## Single layers: density of states near the Fermi level and mean nearest-neighbour distance

The table lists the density of states near the Fermi level and mean nearest-neighbour distance of 8 single layers, calculated with WC in Quantum ESPRESSO.

```
crystal  DOS within 0.2 eV of the Fermi level (states/eV per atom)  mean nearest-neighbour distance (Å)
NbTeSe                                                        1.03                                2.652
NbSeS                                                         0.90                                2.505
VTe2                                                          0.68                                2.676
FeS                                                           0.49                                2.147
TiTe2                                                         0.48                                2.752
CuO                                                           0.43                                1.927
ReWSe4                                                        0.38                                2.511
MoTe2                                                         0.24                                2.715
```

Here the mean nearest-neighbour distance does not follow the density of states near the Fermi level in any obvious way. In this set, the mean nearest-neighbour distance is largest for TiTe2 (2.752 Å) and smallest for CuO (1.927 Å).